Fermi velocity and density of states near the Fermi level across crystals of two elements

Here are 14 crystals of two elements. We calculated their Fermi velocity and density of states near the Fermi level with PBEsol, using FLEUR MaX-R8.1. The structures weren't relaxed with the same method. That was done beforehand with PBE. Everything is calculated except the mean atomic mass. That one you read off the formula.

```
crystal               mean Fermi velocity (×10⁵ m/s)  DOS within 0.2 eV of the Fermi level (states/eV per atom)  mean atomic mass (u)
FeGe2 (P4/mmm)                                   2.3                                                       0.55                 67.03
CoRu (Cmme)                                      3.0                                                       1.59                 80.00
Zr3Al (Cu3Au type)                               3.2                                                       0.73                 75.16
VC (rock salt)                                   4.7                                                       0.56                 31.48
Ta2Mo (Fmmm)                                     5.5                                                       0.91                152.62
YCu (CsCl type)                                  5.7                                                       0.60                 76.23
TaIr3 (Cu3Au type)                               5.9                                                       0.38                189.40
InBi (P4/nmm)                                    6.5                                                       0.29                161.90
HfS (rock salt)                                  8.5                                                       0.59                105.28
AlCu (R-3m)                                      9.3                                                       0.34                 45.26
Ga2Pt (antifluorite)                             9.8                                                       0.42                111.51
BAs (NiAs type)                                 11.1                                                       0.32                 42.87
AlP (WC type)                                   11.3                                                       0.31                 28.98
SiSn (I-4m2)                                    12.1                                                       0.42                 73.40
```

Which crystal has the highest Fermi velocity? That's SiSn, at 12.1 ×10⁵ m/s. The lowest belongs to FeGe2, at 2.3 ×10⁵ m/s. Put the Fermi velocity next to the density of states near the Fermi level. Mostly, when one goes up, the other goes down. The trend isn't perfect. Compare SiSn with InBi. Fermi velocity: 12.1 ×10⁵ m/s and 6.5 ×10⁵ m/s. Density of states near the Fermi level: 0.42 states/eV per atom and 0.29 states/eV per atom. So SiSn has the higher Fermi velocity, but its density of states near the Fermi level is higher.